For 7 point defects in crystals that contain tellurium we calculated the substitution energy and maximum gap near the Fermi level with rev-vdW-DF2, running Quantum ESPRESSO, and the results are summarised below.

| crystal | crystal structure | defect | substitution energy (eV) | max. gap near the Fermi level (eV) |
|---|---|---|---|---|
| SnBiSbTe4 | R3m | Zr-doped, cell of 28 atoms | −1.06 | 0.56 |
| Sc2Ge2Te5 | P-3m1 | As-doped, cell of 36 atoms | 0.49 | 0.51 |
| WTe2 | P6_3/mmc | I-doped, cell of 24 atoms | 0.83 | 0.51 |
| WMoTe2Se2 | P3m1 | Bi-doped, cell of 24 atoms | 1.94 | 0.43 |
| GeBi2Te4 | R-3m | Al-doped, cell of 28 atoms | −0.26 | 0.31 |
| PbSb2Te4 | R-3m | Br-doped, cell of 28 atoms | −0.23 | 0.27 |
| GeSb2Te4 | R3m | Ag-doped, cell of 28 atoms | 0.35 | 0.25 |

In this table there is no clear relation between substitution energy and maximum gap near the Fermi level. Of these crystals, Bi-doped WMoTe2Se2 has the highest substitution energy, at 1.94 eV, whilst Zr-doped SnBiSbTe4 has the lowest substitution energy, at −1.06 eV. The 3 crystals that contain antimony have a mean substitution energy of −0.31 eV, against 0.75 eV for the rest.

Only neutral defects are considered, and atoms are exchanged with the pure elements.